Results for crystals that contain phosphorus: bulk modulus, formation energy, shear modulus and mean nearest-neighbour distance

This table holds bulk modulus, formation energy, shear modulus and mean nearest-neighbour distance for 6 crystals that contain phosphorus. The values come from PET-MAD-S 1.6 calculations run in UPET.

```json
[
  {"crystal": "In5BiSb3P", "structure": "R3m", "bulk modulus (GPa)": 44, "formation energy (eV/atom)": -0.19, "shear modulus (GPa)": 21.20, "mean nearest-neighbour distance (Å)": 2.757},
  {"crystal": "ScTaP2", "structure": "P3m1", "bulk modulus (GPa)": 129, "formation energy (eV/atom)": -1.19, "shear modulus (GPa)": 75.02, "mean nearest-neighbour distance (Å)": 2.547},
  {"crystal": "Ga10Sb7As2P", "structure": "Pm", "bulk modulus (GPa)": 54, "formation energy (eV/atom)": -0.27, "shear modulus (GPa)": 33.02, "mean nearest-neighbour distance (Å)": 2.536},
  {"crystal": "Al5InAs5P", "structure": "Pm", "bulk modulus (GPa)": 67, "formation energy (eV/atom)": -0.58, "shear modulus (GPa)": 37.57, "mean nearest-neighbour distance (Å)": 2.446},
  {"crystal": "Al6SbAs3P2", "structure": "P3m1", "bulk modulus (GPa)": 69, "formation energy (eV/atom)": -0.55, "shear modulus (GPa)": 38.54, "mean nearest-neighbour distance (Å)": 2.441},
  {"crystal": "Ga2InAsP2", "structure": "P3m1", "bulk modulus (GPa)": 68, "formation energy (eV/atom)": -0.40, "shear modulus (GPa)": 38.53, "mean nearest-neighbour distance (Å)": 2.427}
]
```

The highest formation energy in the table belongs to In5BiSb3P, at -0.19 eV/atom. At the other end is ScTaP2, with -1.19 eV/atom. The formation energy and the shear modulus tend to move in opposite directions: a higher formation energy usually comes with a lower shear modulus. An exception appears with Al6SbAs3P2 (formation energy -0.55 eV/atom, shear modulus 38.54 GPa) and Al5InAs5P (formation energy -0.58 eV/atom, shear modulus 37.57 GPa): the crystal with the higher formation energy, Al6SbAs3P2, has the higher shear modulus. A mean formation energy of -0.34 eV/atom holds for the 3 crystals that contain antimony, compared with -0.72 eV/atom for the others.